**Computed values: maximum shift of a host atom and outward shift of the neighbours of point defects in crystals that contain antimony**

This table holds calculated maximum shift of a host atom and outward shift of the neighbours for 13 point defects in crystals that contain antimony. The method was LDA, run in VASP 6.6.1.

```
crystal     crystal structure                                                                defect  max. shift of a host atom (Å)  mean outward shift of neighbours (Å)
Al2InSb3                 P3m1                            Al vacancy (site 2 of 2), cell of 23 atoms                          1.846                                 −0.48
Ga6Sb5As                 P3m1                            Sb vacancy (site 1 of 5), cell of 35 atoms                          0.589                                 −0.43
AlGaSbAs                 P3m1  Al vacancy, −2% biaxial strain in the (0001) plane, cell of 35 atoms                          0.456                                 −0.33
InSb              zinc blende                                          Sb vacancy, cell of 31 atoms                          0.450                                 −0.45
BiSbTe3                     –                            Te-on-Bi antisite, sheet, cell of 20 atoms                          0.427                                  0.03
AlGa3Sb4                 Pmm2                            Ga vacancy (site 1 of 2), cell of 31 atoms                          0.392                                 −0.38
GaAlSb2                    Cm                            Ga vacancy (site 1 of 3), cell of 35 atoms                          0.378                                 −0.30
Ga2InSbAs2               P3m1                                   Ga-on-In antisite, cell of 24 atoms                          0.143                                 −0.13
Li6SbAs                  R-3m                                          As vacancy, cell of 31 atoms                          0.142                                  0.00
GaInSb2                 P-4m2                                   Ga-on-In antisite, cell of 32 atoms                          0.128                                 −0.13
Al2GaSbAs2               P3m1                                   Al-on-Sb antisite, cell of 24 atoms                          0.120                                 −0.06
BiSbTeSe2                   –    Bi-on-Te antisite (next to 4 Bi and 2 Sb), sheet, cell of 20 atoms                          0.119                                 −0.01
HgPd2Sb               Heusler                                   Pd-on-Hg antisite, cell of 32 atoms                          0.090                                 −0.04
```

In outward shift of the neighbours, the Te-on-Bi antisite in BiSbTe3 leads the table with 0.03 Å. The Al vacancy in Al2InSb3 comes last with −0.48 Å. Where the outward shift of the neighbours is larger, the maximum shift of a host atom is mostly smaller. The Te-on-Bi antisite in BiSbTe3 and the Ga-on-In antisite in GaInSb2 break the tendency. With 0.03 Å, the outward shift of the neighbours of the Te-on-Bi antisite in BiSbTe3 is larger than the −0.13 Å of the Ga-on-In antisite in GaInSb2. Its maximum shift of a host atom, 0.427 Å, is larger than the 0.128 Å of the Ga-on-In antisite in GaInSb2. Split the table in two. The 5 crystals that contain aluminium average −0.31 Å in outward shift of the neighbours. The others average −0.14 Å.